Screening results: Young's modulus and lattice parameter a for crystals of space group I4/mmm that contain silicon

Here are 9 crystals of space group I4/mmm that contain silicon with their Young's modulus and lattice parameter a. Every value was computed with PBE, and the runs were done in CP2K.

| crystal | Young's modulus (GPa) | a (Å) |
|---|---|---|
| MoSi2 | 421.8 | 3.22 |
| TaSi2 | 337.8 | 3.28 |
| CoPd2Si6 | 104.7 | 3.85 |
| CoIr2Si6 | 104.9 | 3.91 |
| CoPt2Si6 | 118.4 | 3.93 |
| YNi2Si2 | 183.8 | 3.98 |
| YPd2Si2 | 141.7 | 4.16 |
| SrLi2Si2 | 72.6 | 4.36 |
| SrIn2Si2 | 33.4 | 5.05 |

The Young's modulus spans from 33.4 GPa for SrIn2Si2 up to 421.8 GPa for MoSi2. There is a general tendency for a larger lattice parameter a to come with a lower Young's modulus, with some exceptions. An exception to this trend shows up with YNi2Si2 and CoPd2Si6. Although YNi2Si2 has the larger lattice parameter a of the two (3.98 Å against 3.85 Å), its Young's modulus is higher, at 183.8 GPa against 104.7 GPa. The same happens with YPd2Si2 and CoIr2Si6. Although YPd2Si2 has the larger lattice parameter a of the two (4.16 Å versus 3.91 Å), its Young's modulus is higher, with 141.7 GPa for YPd2Si2 against 104.9 GPa for CoIr2Si6.